**Results on mean nearest-neighbour distance and density for crystals that contain nitrogen**

Listed here are 9 crystals that contain nitrogen with their mean nearest-neighbour distance and density, each obtained from a PBE calculation in VASP.

```
crystal,structure,mean nearest-neighbour distance (Å),density (g/cm³)
NbCr2WN2,P4/nmm,2.0675,10.290
ZrHfTi2Mo2N6,Pm,2.1183,8.340
InAuIN,I2_12_12_1,2.3280,7.473
CsHfCuN2,P-4m2,2.3304,6.715
InBSbN,R3m,1.9022,6.093
Al3GaInBN6,Cm,1.8152,4.617
Al5AsN4,I-4,1.9684,3.530
BC2N,P222_1,1.5554,3.420
Al6Sb2P3N,P3m1,2.3348,3.244
```

Here, density seems unrelated to mean nearest-neighbour distance. Although CsHfCuN2 and Al6Sb2P3N have nearly the same mean nearest-neighbour distance (2.3304 Å and 2.3348 Å), their densities differ clearly, at 6.715 g/cm³ and 3.244 g/cm³.